Calculated values of band gap, electron affinity and ionisation energy: films that contain sulfur

This entry collects band gap, electron affinity and ionisation energy for 10 films that contain sulfur. The values come from HSE03 calculations carried out in VASP. All structures used here had previously been relaxed with PBEsol.

```
crystal         crystal structure                   film  band gap (eV)  electron affinity (eV)  ionisation energy (eV)
Na2SO4(010)                  Fddd                 12.2 Å          5.814                    1.73                    7.55
ThS2(001)                    Pnma                  8.6 Å          3.670                    3.49                    7.15
CdS(11-20)                      –  8 Å, S at the surface          2.725                    3.90                    6.63
CdPbSeS(11-20)                R3m                  4.1 Å          2.463                    3.04                    5.50
LiScS2(11-20)               P-6m2                 17.4 Å          2.024                    3.43                    5.46
TiS2(110)                   I-42d                  7.6 Å          1.730                    5.33                    7.06
NaCrS2(11-20)               P-3m1                  7.0 Å          1.238                    3.87                    5.11
Pb3SeS2(10-10)              P-3m1                 11.0 Å          1.152                    3.93                    5.08
HgS(110)              zinc blende                 12.5 Å          1.048                    4.90                    5.95
In2CS(11-20)                 P3m1                  7.6 Å          0.996                    4.17                    5.17
```

There is a broad tendency for the band gap and the ionisation energy to rise together, with some exceptions. CdPbSeS(11-20) and TiS2(110) run against this trend. The band gap of CdPbSeS(11-20) is larger (2.463 eV versus 1.730 eV), while its ionisation energy is lower (5.50 eV versus 7.06 eV).